Crystals of space group Pbcn, calculated shear modulus, lattice parameter b and lattice parameter a

The table below lists the shear modulus, lattice parameter b and lattice parameter a of 6 crystals of space group Pbcn, as calculated with PET-OMat-S in UPET 0.3.1.

```
crystal,shear modulus (GPa),b (Å),a (Å)
SiO2,208.32,5.0836,4.112
GeO2,122.94,5.4128,4.370
TiO2,78.77,5.5763,4.588
SnO2,77.18,5.8323,4.796
PbO2,39.12,6.0883,5.106
Ta2B,57.47,6.3057,5.106
```

- Of the crystals listed, SiO2 has the highest shear modulus, at 208.32 GPa, and PbO2 the lowest, at 39.12 GPa.
- As a rule, the crystals with the larger lattice parameter a are those with the lower shear modulus.
- Along SiO2 208.32 GPa, GeO2 122.94 GPa, SnO2 77.18 GPa, PbO2 39.12 GPa, where only one element moves down its group, each step is accompanied by a fall in the shear modulus.